Each row of the table is one of 13 crystals that contain oxygen. The columns give the shear modulus, volume per atom, bulk modulus and density. These are results of MACE-MPA-0+D3(BJ) calculations in MACE.

| crystal | shear modulus (GPa) | volume per atom (Å³) | bulk modulus (GPa) | density (g/cm³) |
|---|---|---|---|---|
| TaAg3Sb2O9 (P-3m1) | 84.8 | 12.57 | 169 | 7.854 |
| Ba3Hf2SnO9 (P4/mmm) | 95.5 | 14.55 | 155 | 7.851 |
| Hg4TeSO8 (P2) | 11.3 | 18.79 | 37 | 6.882 |
| BaSrHfTiO6 (P4/mmm) | 104.4 | 13.35 | 171 | 6.808 |
| SrZr2PbO6 (Amm2) | 62.1 | 14.48 | 125 | 6.574 |
| BaSrZrTiO6 (Pmmm) | 88.7 | 13.61 | 164 | 5.611 |
| Na2TaNbO6 (Fm-3m) | 101.0 | 12.57 | 188 | 5.494 |
| Li4TaNb3O12 (R3) | 64.7 | 10.72 | 112 | 5.261 |
| SrTiO3 (R3m) | 75.8 | 12.07 | 142 | 5.051 |
| HfTiO4 (Pmc2_1) | 25.9 | 18.91 | 89 | 4.249 |
| Ba2SrSi6N2O12 (P3) | 42.7 | 13.58 | 77 | 3.993 |
| AlHO2 (Pmmn) | 34.4 | 8.43 | 75 | 2.953 |
| Mg3H4O5 (P-3m1) | 45.5 | 8.30 | 75 | 2.618 |

Crystals with a higher bulk modulus mostly have a higher shear modulus as well. An exception is HfTiO4. Its bulk modulus of 89 GPa is higher than the 75 GPa of Mg3H4O5. Its shear modulus of 25.9 GPa is lower than the 45.5 GPa of Mg3H4O5. Keep in mind that some of these crystals exist only on paper. The calculations do not show which of them can be made.